**A computational survey of surface energy and mean nearest-neighbour distance in films with (010) faces**

Calculated values of the surface energy and mean nearest-neighbour distance are presented for 9 films with (010) faces. The calculations were carried out with UPET at the PET-OMAD-S level.

| crystal | crystal structure | film | surface energy (J/m²) | mean nearest-neighbour distance (Å) |
|---|---|---|---|---|
| GaInN2(010) | Cm | 10.1 Å | 1.552 | 1.96 |
| TiIrSi2(010) | P2_1/m | 6.0 Å | 1.647 | 2.41 |
| Zn2Cd2TeSe3(010) | Cm | 4.2 Å | 0.228 | 2.45 |
| TiGe2(010) | Fddd | 13.0 Å | 1.576 | 2.60 |
| PtI2(010) | P2_1/c | 8.5 Å | 0.337 | 2.60 |
| TiW(010) | Cmmm | 9.1 Å | 2.403 | 2.66 |
| AgAuPt2(010) | C2/m | 8.4 Å | 1.736 | 2.69 |
| Na2S(010) | Pnma | 10.8 Å | 0.471 | 2.71 |
| PbTe(010) | NiAs type | 7.7 Å | 0.274 | 3.07 |

The surface energy and the mean nearest-neighbour distance do not appear to be related in any systematic way here. Of the crystals considered, PbTe(010) has the largest mean nearest-neighbour distance, at 3.07 Å, whereas GaInN2(010) has the smallest, at 1.96 Å. The surface energy of GaInN2(010) (1.552 J/m²) is very close to that of TiGe2(010) (1.576 J/m²), whereas their mean nearest-neighbour distances are distinctly different, at 1.96 Å and 2.60 Å respectively.